**Density, formation energy and lattice parameter a for a set of crystals of space group P3m1 that contain tellurium**

The values of density, formation energy and lattice parameter a below were calculated, not measured. They cover 9 crystals of space group P3m1 that contain tellurium and were obtained with vdW-DF-cx in SIESTA 5.4.2. Unlike the other columns, the mean atomic mass follows from the formula and was not calculated. Whether all of these crystals can be made is not shown by the calculations. Some exist only on paper.

| crystal | mean atomic mass (u) | density (g/cm³) | formation energy (eV/atom) | a (Å) |
|---|---|---|---|---|
| Ga3InTe2Se2 | 92.1 | 5.29 | −0.4225 | 4.0150 |
| Ti4Te3Se3S2 | 72.9 | 5.41 | −1.1506 | 3.5554 |
| NbMo2Te4Se2 | 105.9 | 7.11 | −0.4516 | 3.5088 |
| BiAsTe2 | 134.8 | 7.23 | −0.0904 | 4.2764 |
| BiPTe | 122.5 | 7.25 | 0.0690 | 4.1419 |
| BiSbTe | 152.8 | 7.57 | −0.0970 | 4.4295 |
| BiAsTe | 137.2 | 7.58 | −0.0480 | 4.2473 |
| HfPd4Te5Se5 | 109.1 | 7.75 | −0.3686 | 3.8816 |
| Pt3Te2Se4 | 128.5 | 9.65 | −0.2861 | 3.8740 |

- For the lattice parameter a, NbMo2Te4Se2 marks the low end of the table and BiSbTe the high end.
- As a tendency, a larger lattice parameter a goes with a higher mean atomic mass.
- One exception involves Ga3InTe2Se2 and Pt3Te2Se4. Of the two, Ga3InTe2Se2 has the larger lattice parameter a, 4.0150 Å to 3.8740 Å. Its mean atomic mass, at 92.1 u, is lower than the 128.5 u of Pt3Te2Se4.
- The lattice parameter a increases steadily along BiPTe 4.1419 Å, BiAsTe 4.2473 Å, BiSbTe 4.4295 Å. Only one element changes, going down its group.
- The 5 crystals that contain selenium have a mean lattice parameter a of 3.7670 Å. The others average 4.2738 Å.